Band gaps in a set of crystals of space group C2/m that contain tellurium

Here we look at 6 crystals of space group C2/m that contain tellurium. Their band gaps were calculated with PBEsol, using FLEUR MaX-R8.1, and are given in the table. The structures we used were relaxed beforehand with a different method, PBE. The mean atomic mass column is simply worked out from each formula. The band gaps here come from PBEsol, which usually gives values smaller than measured ones.

```
crystal,band gap (eV),mean atomic mass (u)
Pb2Te2SeS,0.00,130.11
Te,0.00,127.60
Ge3Sn2Te5,0.15,109.33
Sn2Te2SeS,0.00,100.61
Ge6Te3Se2S,0.22,84.05
Mg5Te3Se2,0.80,66.23
```

When we compare the mean atomic mass with the band gap, we see that a higher mean atomic mass usually comes with a smaller band gap. One case that goes against this is Ge3Sn2Te5 compared with Sn2Te2SeS. With a mean atomic mass of 109.33 u against 100.61 u, Ge3Sn2Te5 has the higher mean atomic mass, but its band gap of 0.15 eV is larger than the 0.00 eV of Sn2Te2SeS.